### Crystals that contain magnesium compared by effective electron mass and minimum direct gap

None of the values below were measured. The effective electron mass and minimum direct gap of these 17 crystals that contain magnesium were calculated with PBEsol in GPAW. Structural relaxation was done beforehand, with PBE. The mean atomic mass is not a result of the calculations. It follows directly from the chemical formula.

```
crystal,electron mass (mₑ),minimum direct gap (eV),mean atomic mass (u)
MgCd3Te4 (Amm2),0.075,0.8,109.0
MgZnCdTe3 (P3m1),0.090,0.9,97.5
MgPb2SeS2 (P3m1),0.263,0.7,97.0
MgCd2HgSe4 (Pmm2),0.054,0.4,95.7
Mg2Cd2Te3Se (Amm2),0.116,1.0,91.9
MgPbSeS (R3m),0.273,1.0,85.6
Mg2Cd2TeSe3 (Pmm2),0.115,0.9,79.7
Mg2ZnTe2S (P3m1),0.147,0.5,66.9
MgCd3S4 (Amm2),0.148,1.3,61.2
MgHf2CdO6 (R3),0.425,3.5,59.0
CsMgCl3 (P6_3/mmc),0.375,5.0,52.7
Mg3Se2S (Imm2),0.204,2.5,43.8
SrMgHfTiO6 (Pmmm),0.419,2.1,43.4
MgGa4CdO8 (F-43m),0.223,2.1,38.8
Mg2TiSnO6 (P4mm),0.575,2.6,31.1
MgAs2H4O8 (P-1),0.545,3.6,20.4
MgCO3 (R-3c),1.137,5.6,16.9
```

Looking at effective electron mass alone, MgCO3 leads with 1.137 mₑ, and MgCd2HgSe4 trails with 0.054 mₑ. Where the minimum direct gap is larger, the effective electron mass is mostly larger too. Not every pair fits. With a minimum direct gap of 1.0 eV, Mg2Cd2Te3Se is ahead of MgPb2SeS2 at 0.7 eV, but its effective electron mass of 0.116 mₑ is smaller than the 0.263 mₑ of MgPb2SeS2.